Comparing density and mean nearest-neighbour distance in crystals of space group R3m that contain nitrogen

The table below collects the density and mean nearest-neighbour distance for 9 crystals of space group R3m that contain nitrogen, computed with CHGNet 0.3.0 in the chgnet package. The mean atomic mass column isn't a calculated result, since it simply follows from the formula.

| crystal | mean atomic mass (u) | density (g/cm³) | mean nearest-neighbour distance (Å) |
|---|---|---|---|
| NaTiBrN | 41 | 4.2 | 2.3855 |
| ZrWSiN | 79 | 9.3 | 2.3090 |
| Ga4As3N | 65 | 5.3 | 2.2962 |
| HfNbCN | 74 | 10.6 | 2.2314 |
| Zr2Ti2CN3 | 42 | 6.2 | 2.1986 |
| HfVCN | 64 | 10.1 | 2.1549 |
| Si2GeN4 | 26 | 4.8 | 1.8656 |
| AlBAsN | 32 | 4.0 | 1.8069 |
| Sc2B3N5 | 19 | 3.6 | 1.6698 |

Of all the crystals here, HfNbCN gives the highest density, 10.6 g/cm³, and Sc2B3N5 the lowest density, 3.6 g/cm³. There's a trend here: go to a higher mean atomic mass and the density tends to be higher too. One exception is NaTiBrN against Si2GeN4: NaTiBrN has the higher mean atomic mass (41 u against 26 u), yet its density is lower, 4.2 g/cm³ against 4.8 g/cm³. Here NaTiBrN has the heavier atoms, yet it is less dense than Si2GeN4. The reason is space: each atom of NaTiBrN occupies 16.5 Å³, compared with 9.1 Å³ for Si2GeN4. Since density is mean atomic mass divided by volume per atom, that settles it. The 3 crystals that contain carbon have a mean density of 9.0 g/cm³, and the rest a mean of 5.2 g/cm³. Now Ga4As3N and HfVCN are almost equal in mean atomic mass, 65 u and 64 u, yet their density differs clearly, 5.3 g/cm³ against 10.1 g/cm³.